This table contains calculated values of density of states near the Fermi level and work function for 19 films with (100) faces that contain molybdenum. All calculations were done in VASP using PBEsol. All structures used here had previously been relaxed with PBE.

\begin{tabular}{lrrrr}
\hline
crystal & crystal structure & film & DOS within 0.2 eV of the Fermi level (states/eV per atom) & work function (eV) \\
\hline
CoMo2S4(100) & C2/m & 16.9 Å & 0.603 & 3.87 \\
Nb2W5Mo3(100) & – & 8 Å, Nb at the surface & 1.131 & 4.02 \\
RbRuMoAs2(100) & I-4m2 & 3.9 Å & 1.020 & 4.12 \\
WMo(100) & Cmmm & 9.5 Å & 1.036 & 4.13 \\
NiMo(100) & P4/nmm & 11.0 Å & 0.989 & 4.17 \\
W5Mo2(100) & Fmmm & 7.9 Å & 0.954 & 4.32 \\
Ta4Mo2SiC5(100) & – & 10 Å, Mo at the surface & 0.377 & 4.42 \\
TiMoSi2Ge2(100) & C2 & 8.4 Å & 0.552 & 4.44 \\
Ta7Mo2B6(100) & – & 9 Å, Mo at the surface & 0.598 & 4.47 \\
WMoSi4(100) & C2/m & 11.8 Å & 0.438 & 4.53 \\
Ga5Mo2(100) & P4/mbm & 13.7 Å & 0.570 & 4.57 \\
TiCu2Mo(100) & Pmn2\_1 & 8.8 Å & 0.912 & 4.60 \\
TiPt2Mo(100) & – & 9 Å, Ti at the surface & 1.203 & 4.72 \\
MoO2(100) & P4\_2/mnm & 11.7 Å & 0.541 & 4.73 \\
MoSiGe(100) & I4mm & 8.2 Å & 0.665 & 4.80 \\
FePt2Mo(100) & – & 9 Å, Fe at the surface & 1.035 & 4.90 \\
NiPt2Mo(100) & – & 9 Å, Ni at the surface & 1.178 & 4.95 \\
VNi4Mo(100) & C2/m & 8.4 Å & 1.002 & 5.03 \\
PtMo(100) & – & 9 Å, Mo at the surface & 0.951 & 5.23 \\
\hline
\end{tabular}

Comparing the density of states near the Fermi level with the work function for these crystals gives no clear relation. For the 4 crystals that contain platinum, the mean work function is 4.95 eV. The rest have a mean of 4.41 eV. The work function ranges from 3.87 eV for CoMo2S4(100) to 5.23 eV for PtMo(100).